### Computed gap between filled and empty levels and maximum atomic spin moment of selected point defects in crystals that contain titanium

The gap between filled and empty levels and maximum atomic spin moment of 6 point defects in crystals that contain titanium are given in the table below. None of these values is measured: each was calculated with r2SCAN+rVV10 in the unnamed code. The crystal structures had already been relaxed with PBE before these calculations were done.

| crystal | crystal structure | defect | gap between filled and empty levels (eV) | max. spin moment of an atom (μB) |
|---|---|---|---|---|
| Ba4Ti2PtO10 | Cmce | Ti vacancy, cell of 33 atoms | 0.00 | 0.8 |
| BaSrTi2O6 | P4mm | Fe-doped, cell of 30 atoms | 0.00 | 3.2 |
| Ti2Br3Cl3 | – | Pb-doped, sheet, cell of 32 atoms | 0.05 | 0.8 |
| Ti2MnNiO6 | R3 | Mn vacancy, cell of 39 atoms | 0.10 | 3.8 |
| ZrTiPb2O6 | Pmm2 | In-doped, cell of 30 atoms | 0.66 | 0.2 |
| Ba2TiSnO6 | Pmm2 | Fe-doped, cell of 40 atoms | 0.92 | 3.0 |

No clear trend links the gap between filled and empty levels to the maximum atomic spin moment in this set of results.